# Films with (0001) faces: electron affinity, minimum direct gap and mean nearest-neighbour distance

Below are electron affinity, minimum direct gap and mean nearest-neighbour distance of 10 films with (0001) faces. None of the values is measured. They were computed in VASP 6.6.1 with PBEsol.

```
crystal,crystal structure,film,electron affinity (eV),minimum direct gap (eV),mean nearest-neighbour distance (Å)
LiNbO3(0001),R-3,18.9 Å,2.783,4.0,1.926
Al2O3(0001),P3_121,11.0 Å,3.511,3.6,1.716
Y3ScO6(0001),–,"10 Å, Sc at the surface",1.772,3.4,2.108
TiZnO3(0001),R-3,4.6 Å,3.260,3.1,1.882
ScGa3O6(0001),–,"9 Å, Sc at the surface",1.314,2.8,1.918
GaInO3(0001),R-3,9.4 Å,4.529,1.9,1.986
YbMg2Sb2(0001),P-3m1,7.4 Å,2.628,1.6,2.844
Sr3GaN3(0001),P6_3/m,8.1 Å,2.812,0.8,2.189
AlInTe3(0001),R-3,6.5 Å,4.741,0.6,2.759
K3Sb(0001),P6_3/mmc,21.4 Å,1.909,0.5,3.517
```

The trend is negative. A larger mean nearest-neighbour distance usually comes with a smaller minimum direct gap. The trend fails for LiNbO3(0001) and TiZnO3(0001). By mean nearest-neighbour distance, LiNbO3(0001) is ahead: 1.926 Å against 1.882 Å. By minimum direct gap, the result is larger for LiNbO3(0001): 4.0 eV against 3.1 eV. Split the table by whether the crystals contain oxygen. The 6 that do average 3.1 eV in minimum direct gap. The rest average 0.9 eV. For minimum direct gap, LiNbO3(0001) leads with 4.0 eV. K3Sb(0001) comes last with 0.5 eV.